## Table of distance to the site's neighbours, change in volume per atom and maximum gap near the Fermi level for point defects in crystals that contain boron

The table lists the calculated distance to the site's neighbours, change in volume per atom and maximum gap near the Fermi level of 16 point defects in crystals that contain boron, obtained with PBEsol in VASP 6.6.1.

```
crystal    crystal structure                                           defect  mean distance to neighbours (Å)  change in volume (%)  max. gap near the Fermi level (eV)
Mg3BN3              P6_3/mmc                        F-doped, cell of 42 atoms                           1.9834                   1.1                                 1.4
CaB2H8                P4_2/m                                         12.5% Zn                           1.5924                   6.0                                 2.0
AlBAs2            I2_12_12_1                        P-doped, cell of 32 atoms                           2.0216                  −0.9                                 0.7
TaBO4               I4_1/amd                        W-doped, cell of 36 atoms                           2.0560                   0.1                                 2.5
AlB2Sb2As               P3m1                       Sn-doped, cell of 24 atoms                           2.3047                  −0.3                                 0.3
GeB12C2                   Cm                       Hg-doped, cell of 30 atoms                           2.3025                   5.7                                 0.9
B3AsP2                  Pmm2                       Be-doped, cell of 24 atoms                           2.0763                   1.9                                 0.8
Al3BAs2P2               P3m1                       Si-doped, cell of 32 atoms                           2.2685                   2.5                                 0.2
AlBPN                   P3m1                       Sn-doped, cell of 36 atoms                           2.1351                   2.4                                 0.5
GaBPN                 Pmn2_1                       Hg-doped, cell of 32 atoms                           2.2097                   5.1                                 0.4
AlBN2                   P3m1  5.56% C, −1% biaxial strain in the (0001) plane                           1.7718                   0.6                                 3.6
BAs              zinc blende                                         12.5% Te                           2.2158                   3.8                                 1.0
AlGaB2N4                 R3m                       Ge-doped, cell of 32 atoms                           1.8275                  −0.5                                 2.6
BaGeB2O6                 R-3                                           25% Al                           1.7806                   4.2                                 3.3
BN               zinc blende                       Pb-doped, cell of 54 atoms                           1.9775                   6.3                                 3.6
Ga2InBP4                Pmm2                                         12.5% Zn                           2.2986                  −0.5                                 0.2
```

Averaged over the 5 crystals that contain phosphorus, the maximum gap near the Fermi level is 0.4 eV, compared with 2.0 eV for the rest. In most cases the distance to the site's neighbours is smaller where the maximum gap near the Fermi level is larger. Hg-doped GeB12C2 departs from this: its maximum gap near the Fermi level is larger than that of Hg-doped GaBPN (0.9 eV against 0.4 eV), yet its distance to the site's neighbours is larger (2.3025 Å against 2.2097 Å).